## Crystals of three elements: band gaps

Calculations with PW91 in ABINIT 10.8.3 give the band gaps of the 17 crystals of three elements listed in the table below. Before these calculations were made, the structures were relaxed with r2SCAN, a different method. One column stands apart: the mean atomic mass is fixed by the formula and is not a result of the calculations. Measured band gaps are usually larger than those obtained with PW91.

| crystal | structure | band gap (eV) | mean atomic mass (u) |
|---|---|---|---|
| W3Mo5N8 | P3m1 | 0.0 | 71.46 |
| W2MoC3 | P-6m2 | 0.0 | 83.28 |
| Y3InN4 | Cmmm | 0.9 | 54.70 |
| Tl3BiSe3 | R3m | 1.0 | 151.29 |
| Y3InN4 | C2/m | 1.0 | 54.70 |
| Ge2SnS6 | C2 | 1.6 | 50.70 |
| NaAgCl2 | P-3m1 | 1.6 | 50.44 |
| BiSI | Pnma | 1.8 | 122.65 |
| NaAgCl2 | P3m1 | 2.0 | 50.44 |
| NaNbO3 | Amm2 | 2.2 | 32.78 |
| NaTaO3 | Amm2 | 2.5 | 50.39 |
| NaAgCl2 | R-3m | 2.5 | 50.44 |
| Ge2SnO6 | C2 | 2.7 | 40.00 |
| SnSiO4 | F-43m | 3.0 | 35.13 |
| HfZnO3 | R3c | 3.7 | 58.37 |
| RbAsO2 | Pbcm | 4.0 | 48.10 |
| BaCaF4 | P4/mmm | 6.3 | 42.23 |

Among the 3 crystals that contain nitrogen, the mean band gap is 0.6 eV. The remaining crystals have a mean of 2.5 eV. As a broad tendency, the crystals with the higher mean atomic mass are those with the smaller band gap, but the tendency admits exceptions. Compare HfZnO3 with NaAgCl2 (P-3m1). The mean atomic mass is 58.37 u for HfZnO3 and 50.44 u for NaAgCl2 (P-3m1), so that of HfZnO3 is higher. Even so, the band gap of HfZnO3, 3.7 eV, is larger than that of NaAgCl2 (P-3m1), 1.6 eV.